## Net spin moment per atom outside the frozen 4f shells and lattice parameter a across crystals of space group P4mm

The table below lists the net spin moment per atom outside the frozen 4f shells and lattice parameter a of 6 crystals of space group P4mm, all calculated with PBE in VASP 6.6.1.

```json
[
  {"crystal": "Tb2V6MnAu", "net moment per atom, without frozen 4f (μB)": 0.00, "a (Å)": 3.87},
  {"crystal": "Pr2Ga7Ni", "net moment per atom, without frozen 4f (μB)": 0.00, "a (Å)": 4.33},
  {"crystal": "Tm2Ga5NiSn2", "net moment per atom, without frozen 4f (μB)": 0.00, "a (Å)": 4.37},
  {"crystal": "TbY3Co4Si4", "net moment per atom, without frozen 4f (μB)": 0.10, "a (Å)": 3.99},
  {"crystal": "TbHf3Zn11Fe", "net moment per atom, without frozen 4f (μB)": 0.12, "a (Å)": 4.09},
  {"crystal": "Pr2Fe3CoSi4", "net moment per atom, without frozen 4f (μB)": 0.16, "a (Å)": 4.07}
]
```

In this table the net spin moment per atom outside the frozen 4f shells and the lattice parameter a show no clear relation to each other.